Each of the 7 point defects in crystals that contain silicon in the table was calculated with LDA in Quantum ESPRESSO, and the table gives the resulting gap between filled and empty levels and maximum atomic spin moment. The crystal structures used here had been relaxed beforehand with PBEsol.

\begin{tabular}{lrrrr}
\hline
crystal & crystal structure & defect & gap between filled and empty levels (eV) & max. spin moment of an atom (μB) \\
\hline
Si3Ge3N8 & C2 & Ge vacancy (site 2 of 2), cell of 27 atoms & 0.000 & 0.44 \\
SiGeO4 & C222\_1 & Bi-doped, cell of 24 atoms & 0.284 & 0.22 \\
ZrTiSi2O8 & Pm & 12.5\% N & 0.175 & 0.49 \\
Si2GeO6 & C2 & In-doped, cell of 36 atoms & 0.000 & 0.11 \\
Li2SiO3 & Cmc2\_1 & Si vacancy, cell of 35 atoms & 0.393 & 0.52 \\
Si3N4 & I-43d & Si-on-N antisite, cell of 28 atoms & 0.023 & 0.17 \\
SiC & zinc blende & C vacancy, cell of 53 atoms & 0.000 & 0.00 \\
\hline
\end{tabular}

Averaged over the 4 crystals that contain oxygen, the gap between filled and empty levels is 0.213 eV, while the remaining crystals average 0.008 eV. In most pairs of crystals, the one with the larger maximum atomic spin moment also has the larger gap between filled and empty levels. The tendency does not hold for the Ge vacancy in Si3Ge3N8 and the Si-on-N antisite in Si3N4. Although the maximum atomic spin moment of the Ge vacancy in Si3Ge3N8 is larger (0.44 μB compared with 0.17 μB), its gap between filled and empty levels of 0.000 eV is smaller than the 0.023 eV of the Si-on-N antisite in Si3N4.